## A survey of band gaps in crystals of two elements

Listed below are 13 crystals of two elements together with their band gaps, as calculated with B3LYP in the unnamed code. These calculations start from structures previously relaxed with PBEsol. The mean atomic mass is not a result of the calculations. It follows directly from the chemical formula.

| crystal | band gap (eV) | mean atomic mass (u) |
|---|---|---|
| CO2 (I-42d) | 10.22 | 14.67 |
| ZrO2 (Pnma) | 6.27 | 41.07 |
| Si3N4 (I-43d) | 6.09 | 20.04 |
| ZrO2 (I4_1/amd) | 5.89 | 41.07 |
| TiO2 (I4_1/amd) | 3.91 | 26.62 |
| ZnS (wurtzite) | 3.82 | 48.72 |
| ZnS (P6_3mc) | 3.81 | 48.72 |
| Ge3N4 (I-43d) | 3.70 | 39.13 |
| SnO2 (I4_1/amd) | 3.49 | 50.24 |
| PbTe (rock salt) | 1.52 | 167.40 |
| PbS (rock salt) | 1.13 | 119.63 |
| GeTe (rock salt) | 0.87 | 100.11 |
| V3As (Pm-3n) | 0.00 | 56.94 |

Crystals with a larger band gap mostly show a lower mean atomic mass, even if a few do not follow this pattern. A counterexample is provided by PbTe and V3As. With a band gap of 1.52 eV, PbTe lies above V3As at 0.00 eV, but its mean atomic mass, at 167.40 u, is higher than the 56.94 u found for V3As.

Another case is ZrO2 (Pnma) compared with TiO2. Although ZrO2 (Pnma) has a larger band gap (6.27 eV versus 3.91 eV), its mean atomic mass (41.07 u) is higher than that of TiO2 (26.62 u). Of the crystals in the table, CO2 has the largest band gap, at 10.22 eV, and V3As the smallest, at 0.00 eV.